# Data brief on point defects in crystals that contain gold: density of states near the Fermi level and defect formation energy

Below are the density of states near the Fermi level and defect formation energy of 13 point defects in crystals that contain gold, each calculated with PBE using Quantum ESPRESSO.

```
crystal,crystal structure,defect,DOS within 0.4 eV of the Fermi level (states/eV per atom),defect formation energy (eV)
BaTaAl4Au4,P4mm,"Au vacancy (site 1 of 3), cell of 29 atoms",0.45,-0.674
YCu4Au,F-43m,"Au-on-Cu antisite, cell of 24 atoms",0.49,-0.304
Au3Pd,Cu3Au type,"Au-on-Pd antisite, cell of 32 atoms",0.35,-0.161
ZnAu,CsCl type,"Au vacancy, cell of 31 atoms",0.25,0.475
CuAu2,P-3m1,"H interstitial, cell of 28 atoms",0.29,0.486
LiZn2Au,Heusler,"Au-on-Li antisite, cell of 32 atoms",0.27,0.805
ScAu3,P6_3/mmc,"Sc interstitial, cell of 25 atoms",0.51,1.043
MgBe4Au3,R3,"Mg vacancy, cell of 31 atoms",0.24,1.160
Zr4CoAu,I422,"Zr-on-Co antisite, cell of 24 atoms",1.30,1.361
NaAu2,cubic Laves,"Na vacancy, cell of 23 atoms",0.26,1.369
ScAuGe,P6_3mc,"Ge-on-Au antisite, cell of 36 atoms",0.36,1.882
Au4PbBi,F-43m,"Pb interstitial, cell of 25 atoms",0.30,2.223
LaAl3Au,I4mm,"La interstitial, cell of 26 atoms",0.38,4.975
```

Of all entries, the La interstitial in LaAl3Au shows the highest defect formation energy, 4.975 eV. At the other end is the Au vacancy in BaTaAl4Au4, with -0.674 eV. Across this table, knowing the density of states near the Fermi level says little about the defect formation energy.